On the Young's modulus, elastic constant C44 and mean nearest-neighbour distance of crystals of three elements

The table lists the Young's modulus, elastic constant C44 and mean nearest-neighbour distance of 15 crystals of three elements, calculated with r2SCAN in the unnamed code.

| crystal | structure | Young's modulus (GPa) | C44 (GPa) | mean nearest-neighbour distance (Å) |
|---|---|---|---|---|
| ScGaN2 | P4/mmm | 364.44 | 173 | 2.188 |
| VMoC | I-4m2 | 299.42 | 109 | 1.999 |
| GePbC2 | P3m1 | 228.42 | 76 | 2.048 |
| Ga4PN3 | P-43m | 223.70 | 119 | 2.034 |
| HfSiC2 | P3m1 | 154.78 | 21 | 1.970 |
| YAgSi | P-62m | 147.40 | 71 | 2.778 |
| Mg2Ni3N | R-3m | 142.52 | 36 | 2.307 |
| MnNiF6 | R-3 | 91.36 | 62 | 1.836 |
| Sn3PbS4 | Pm-3m | 81.50 | 20 | 2.927 |
| Pb4Te3Se | R3m | 52.09 | 31 | 3.080 |
| LiBiTe2 | R-3m | 47.48 | 17 | 3.084 |
| Rb2PdC2 | P-3m1 | 37.61 | 5 | 2.166 |
| Ag3IBr2 | P-3m1 | 29.90 | 13 | 2.933 |
| CsRbBr2 | P4/mmm | 23.53 | 7 | 3.636 |
| AlCuRh | half-Heusler | 15.54 | 4 | 2.442 |

As a tendency, crystals with a higher Young's modulus also showed a higher elastic constant C44. One exception was HfSiC2: its Young's modulus was higher than that of MnNiF6 (154.78 GPa against 91.36 GPa), yet its elastic constant C44 was lower (21 GPa against 62 GPa). For the crystals that contain nitrogen, 3 in all, the mean Young's modulus came to 243.55 GPa. The others averaged 100.75 GPa.